### Films with (11-20) faces and their density of states near the Fermi level, mean nearest-neighbour distance, band gap and surface energy

Below you'll find the density of states near the Fermi level, mean nearest-neighbour distance, band gap and surface energy of 14 films with (11-20) faces. Everything was calculated in VASP at the PBE level.

```
crystal	crystal structure	film	DOS within 0.2 eV of the Fermi level (states/eV per atom)	mean nearest-neighbour distance (Å)	band gap (eV)	surface energy (J/m²)
CdSnSb2(11-20)	R3m	7.1 Å	0.5	2.8276	0.000	0.342
MoC(11-20)	WC type	8.8 Å	0.5	2.1294	0.000	3.303
HfTiN2(11-20)	P-6m2	4.6 Å	0.7	2.0155	0.000	2.511
ScVC2(11-20)	R-3m	7.7 Å	0.4	2.0595	0.000	2.508
CrSb(11-20)	NiAs type	8.0 Å	0.6	2.6944	0.000	1.020
InAg2(11-20)	R-3m	6.3 Å	0.4	2.8786	0.000	0.515
Ir(11-20)	hcp	6.9 Å	1.7	2.6179	0.000	2.776
FeNi(11-20)	WC type	6.3 Å	1.0	2.4418	0.000	2.179
SrAlCdSi2(11-20)	P3m1	8.6 Å	0.7	2.6730	0.000	0.723
WN(11-20)	WC type	11.5 Å	0.5	2.1509	0.000	1.659
Ta2SeC(11-20)	P-6m2	6.4 Å	0.5	2.2465	0.000	1.555
FeNi2Pt(11-20)	P-6m2	3.9 Å	1.1	2.4147	0.000	1.981
GeSn(11-20)	NiAs type	4.1 Å	0.6	2.9072	0.000	0.370
Sb(11-20)	R-3m	17.5 Å	0.3	2.8751	0.000	0.450
```

Crystals with a higher surface energy mostly have a smaller mean nearest-neighbour distance. It doesn't hold for Ir(11-20) compared with WN(11-20). Its surface energy is higher (2.776 J/m² against 1.659 J/m²), yet its mean nearest-neighbour distance, at 2.6179 Å, is larger than that of WN(11-20), at 2.1509 Å. Likewise, for MoC(11-20) and HfTiN2(11-20) the surface energy is higher for MoC(11-20) (3.303 J/m² vs. 2.511 J/m²), while the mean nearest-neighbour distance of MoC(11-20) is larger, 2.1294 Å against 2.0155 Å.